Maximum gap near the Fermi level and change in volume per atom across point defects in crystals that contain molybdenum

The table lists maximum gap near the Fermi level and change in volume per atom for 16 point defects in crystals that contain molybdenum. All values were calculated with PBE+D3(BJ) in GPAW 26.7.0.

<table>
<tr><th>crystal</th><th>crystal structure</th><th>defect</th><th>max. gap near the Fermi level (eV)</th><th>change in volume (%)</th></tr>
<tr><td>Mo2Se3S</td><td>P3m1</td><td>Nb-doped, cell of 24 atoms</td><td>0.5</td><td>0.4</td></tr>
<tr><td>WMoSeS3</td><td>Pm</td><td>Br-doped, cell of 24 atoms</td><td>0.6</td><td>0.1</td></tr>
<tr><td>Mo4Se3S5</td><td>Pm</td><td>20% Cl</td><td>0.3</td><td>0.7</td></tr>
<tr><td>WMo2Se6</td><td>Cm</td><td>As-doped, cell of 27 atoms</td><td>0.6</td><td>−1.3</td></tr>
<tr><td>W3MoSe8</td><td>Pmm2</td><td>Te-doped, cell of 24 atoms</td><td>0.8</td><td>1.5</td></tr>
<tr><td>MoSeS</td><td>R3m</td><td>25% Cl</td><td>0.5</td><td>−1.4</td></tr>
<tr><td>WMo3SeS7</td><td>P3m1</td><td>11.1% Re</td><td>0.2</td><td>−0.4</td></tr>
<tr><td>Mo2SeS3</td><td>P-3m1</td><td>Cl-doped, cell of 36 atoms</td><td>0.4</td><td>−0.7</td></tr>
<tr><td>WMoS4</td><td>P-3m1</td><td>4.17% Cl</td><td>0.4</td><td>−0.3</td></tr>
<tr><td>Mo2TeSe2S</td><td>P3m1</td><td>Sb-doped, cell of 24 atoms</td><td>0.2</td><td>−0.5</td></tr>
<tr><td>WMoSe4</td><td>P-6m2</td><td>Al-doped, cell of 24 atoms</td><td>0.6</td><td>1.2</td></tr>
<tr><td>WMo3TeSe7</td><td>Cm</td><td>S-doped, cell of 24 atoms</td><td>0.7</td><td>−0.7</td></tr>
<tr><td>MoS2</td><td>P6_3/mmc</td><td>I-doped, +1% biaxial strain in the (0001) plane, cell of 24 atoms</td><td>0.4</td><td>2.5</td></tr>
<tr><td>WMoTe2S2</td><td>P-6m2</td><td>Nb-doped, cell of 24 atoms</td><td>0.4</td><td>0.1</td></tr>
<tr><td>W3MoTe2Se6</td><td>Pmm2</td><td>I-doped, cell of 24 atoms</td><td>0.6</td><td>−0.2</td></tr>
<tr><td>MoTeS</td><td>Cm</td><td>Sc-doped, cell of 27 atoms</td><td>0.6</td><td>1.2</td></tr>
</table>

The change in volume per atom ranges from −1.4 % for MoSeS with 25% Cl to 2.5 % for I-doped MoS2. Is maximum gap near the Fermi level related to change in volume per atom in this table? Not in any clear way. The mean change in volume per atom is −0.1 % for the 12 crystals that contain selenium, and 0.9 % for the others.